Here we present ionisation energy and minimum direct gap for 14 films with (11-20) faces, all calculated with PBEsol+D3 in SIESTA. We used structures previously relaxed at the PBE level.

| crystal | crystal structure | film | ionisation energy (eV) | minimum direct gap (eV) |
|---|---|---|---|---|
| GaAlSb2(11-20) | R3m | 13.2 Å | 4.57 | 0.8 |
| Zn2CdO3(11-20) | P3m1 | 8.4 Å | 5.72 | 1.0 |
| Cd3Hg2SeS4(11-20) | R3m | 8.5 Å | 5.68 | 1.4 |
| InCuO2(11-20) | P6_3/mmc | 8.4 Å | 4.63 | 0.2 |
| InN(11-20) | wurtzite | 10.7 Å | 5.31 | 0.5 |
| MgZn4SeS4(11-20) | R3m | 3.9 Å | 6.22 | 3.4 |
| MgZnO2(11-20) | P3m1 | 6.6 Å | 5.62 | 2.3 |
| MgCd4Se5(11-20) | R3m | 4.4 Å | 5.89 | 2.3 |
| Mg2ZnCdO4(11-20) | P3m1 | 5.1 Å | 5.23 | 1.6 |
| InAlN2(11-20) | R3m | 8.3 Å | 5.08 | 0.8 |
| MgCd2SeS2(11-20) | P3m1 | 6.3 Å | 5.89 | 2.2 |
| Zn3CdO4(11-20) | P3m1 | 6.7 Å | 5.76 | 1.2 |
| AlGa2AsP2(11-20) | P3m1 | 7.9 Å | 5.29 | 1.5 |
| MgZn3Se2S2(11-20) | P3m1 | 10.0 Å | 5.82 | 2.4 |

The ionisation energy and the minimum direct gap broadly rise together: where the ionisation energy is higher, the minimum direct gap is mostly larger. For Zn2CdO3(11-20) and Mg2ZnCdO4(11-20) the pattern is reversed: Zn2CdO3(11-20) leads in ionisation energy (5.72 eV against 5.23 eV), yet its minimum direct gap is smaller (1.0 eV against 1.6 eV). The ionisation energy ranges from 4.57 eV for GaAlSb2(11-20) to 6.22 eV for MgZn4SeS4(11-20). On average, the ionisation energy is 5.90 eV for the 5 crystals that contain selenium and 5.25 eV for the others.